# Table of effective electron mass and lattice parameter c for crystals of space group Cm

The 18 crystals of space group Cm in the table come with their effective electron mass and lattice parameter c. These are HSE06 results from VASP. The mean atomic mass follows directly from each formula.

| crystal | electron mass (mₑ) | c (Å) | mean atomic mass (u) |
|---|---|---|---|
| MgVPO6 | 2.35 | 6.407 | 22 |
| MgVSbO6 | 3.36 | 6.517 | 33 |
| Al3GaTe2S4 | 0.39 | 7.114 | 53 |
| Al4Sb2AsP | 0.34 | 7.196 | 57 |
| Na2MgSnSe3S | 0.28 | 7.914 | 57 |
| Na4TiZn2SnSe6S2 | 0.29 | 7.591 | 58 |
| ZnIn2SeS3 | 0.19 | 5.531 | 67 |
| Na2CdSnSe3S | 0.23 | 7.917 | 68 |
| Cu2HgSnSeS3 | 0.10 | 6.838 | 78 |
| Ga4Te2Se3S | 0.38 | 7.320 | 80 |
| ZnIn2Se3S | 0.16 | 5.669 | 81 |
| Mg2ZnCdTe4 | 0.16 | 7.840 | 92 |
| GaAgHg2SeS3 | 0.10 | 6.991 | 94 |
| AlCdAgTe3 | 0.13 | 6.481 | 105 |
| Ag2HgSiTe3O | 0.16 | 7.159 | 105 |
| Ag2HgSiTe3S | 0.15 | 7.444 | 107 |
| Ag2HgSiTe3Se | 0.11 | 7.580 | 113 |
| Au2HgSiTe3S | 0.15 | 7.339 | 130 |

In the series Ag2HgSiTe3O 0.16 mₑ, Ag2HgSiTe3S 0.15 mₑ, Ag2HgSiTe3Se 0.11 mₑ, each heavier element gives a smaller value of effective electron mass. On the whole, the mean atomic mass is lower in crystals whose effective electron mass is larger. Ag2HgSiTe3O breaks the pattern when set beside Cu2HgSnSeS3. Its effective electron mass is larger (0.16 mₑ against 0.10 mₑ). Its mean atomic mass, however, is higher (105 u against 78 u). Au2HgSiTe3S and GaAgHg2SeS3 are another exception. Au2HgSiTe3S has the larger effective electron mass, with 0.15 mₑ against 0.10 mₑ. Yet its mean atomic mass is higher, with 130 u against 94 u. Averaged over the 3 crystals that contain oxygen, the effective electron mass is 1.96 mₑ. For the rest it is 0.21 mₑ.

Not every crystal here is known to be makeable. Calculations like these cannot settle that. Some exist only on paper.